Calculated values only: mean nearest-neighbour distance and minimum optical phonon frequency of 17 crystals that contain caesium, obtained with the unnamed plane-wave code at the r2SCAN level. Mean atomic mass follows from the chemical formula alone and is given for comparison.

```json
[
  {"crystal": "Cs2SiF6", "structure": "Fm-3m", "mean atomic mass (u)": 45.3, "mean nearest-neighbour distance (Å)": 2.030, "min. optical phonon at Γ (cm⁻¹)": 66},
  {"crystal": "CsSN", "structure": "Amm2", "mean atomic mass (u)": 59.7, "mean nearest-neighbour distance (Å)": 2.085, "min. optical phonon at Γ (cm⁻¹)": 95},
  {"crystal": "Cs2TaNbO6", "structure": "P4/mmm", "mean atomic mass (u)": 63.6, "mean nearest-neighbour distance (Å)": 2.226, "min. optical phonon at Γ (cm⁻¹)": -377},
  {"crystal": "CsMgF3", "structure": "cubic perovskite", "mean atomic mass (u)": 42.8, "mean nearest-neighbour distance (Å)": 2.271, "min. optical phonon at Γ (cm⁻¹)": 157},
  {"crystal": "CsZnF3", "structure": "cubic perovskite", "mean atomic mass (u)": 51.1, "mean nearest-neighbour distance (Å)": 2.283, "min. optical phonon at Γ (cm⁻¹)": 122},
  {"crystal": "Cs2ZrF6", "structure": "Fm-3m", "mean atomic mass (u)": 52.3, "mean nearest-neighbour distance (Å)": 2.293, "min. optical phonon at Γ (cm⁻¹)": 29},
  {"crystal": "CsCdF3", "structure": "cubic perovskite", "mean atomic mass (u)": 60.5, "mean nearest-neighbour distance (Å)": 2.424, "min. optical phonon at Γ (cm⁻¹)": 85},
  {"crystal": "Cs4Au6S5", "structure": "P31m", "mean atomic mass (u)": 124.9, "mean nearest-neighbour distance (Å)": 2.647, "min. optical phonon at Γ (cm⁻¹)": 25},
  {"crystal": "Cs2LiLaCl6", "structure": "Fm-3m", "mean atomic mass (u)": 62.4, "mean nearest-neighbour distance (Å)": 2.850, "min. optical phonon at Γ (cm⁻¹)": 27},
  {"crystal": "CsVBr3", "structure": "P6_3/mmc", "mean atomic mass (u)": 84.7, "mean nearest-neighbour distance (Å)": 2.884, "min. optical phonon at Γ (cm⁻¹)": 33},
  {"crystal": "Cs2ZrBr6", "structure": "Fm-3m", "mean atomic mass (u)": 92.9, "mean nearest-neighbour distance (Å)": 2.917, "min. optical phonon at Γ (cm⁻¹)": 30},
  {"crystal": "Cs2AgBiCl6", "structure": "Fm-3m", "mean atomic mass (u)": 79.5, "mean nearest-neighbour distance (Å)": 2.925, "min. optical phonon at Γ (cm⁻¹)": 15},
  {"crystal": "Cs2AlCuI6", "structure": "Fm-3m", "mean atomic mass (u)": 111.8, "mean nearest-neighbour distance (Å)": 3.069, "min. optical phonon at Γ (cm⁻¹)": -52},
  {"crystal": "Cs2ZrI6", "structure": "Fm-3m", "mean atomic mass (u)": 124.3, "mean nearest-neighbour distance (Å)": 3.165, "min. optical phonon at Γ (cm⁻¹)": 14},
  {"crystal": "Cs2GePbI6", "structure": "Fm-3m", "mean atomic mass (u)": 130.7, "mean nearest-neighbour distance (Å)": 3.262, "min. optical phonon at Γ (cm⁻¹)": -29},
  {"crystal": "CsBaBr3", "structure": "Pnma", "mean atomic mass (u)": 102.0, "mean nearest-neighbour distance (Å)": 3.300, "min. optical phonon at Γ (cm⁻¹)": 18},
  {"crystal": "Cs2BrCl", "structure": "R-3m", "mean atomic mass (u)": 95.3, "mean nearest-neighbour distance (Å)": 3.552, "min. optical phonon at Γ (cm⁻¹)": 48}
]
```

The minimum optical phonon frequency ranges from −377 cm⁻¹ for Cs2TaNbO6 to 157 cm⁻¹ for CsMgF3. The mean atomic mass mostly runs against the minimum optical phonon frequency here, with some exceptions.

Not every pair fits. Cs4Au6S5 has 25 cm⁻¹ for the minimum optical phonon frequency and Cs2TaNbO6 has −377 cm⁻¹, but the mean atomic mass of Cs4Au6S5 (124.9 u) is higher than that of Cs2TaNbO6 (63.6 u). Mean minimum optical phonon frequency: 92 cm⁻¹ for the 5 crystals that contain fluorine, −13 cm⁻¹ for all others. For the phonon table: imaginary frequencies are given as negative numbers. If one is present, this form of the structure is not stable.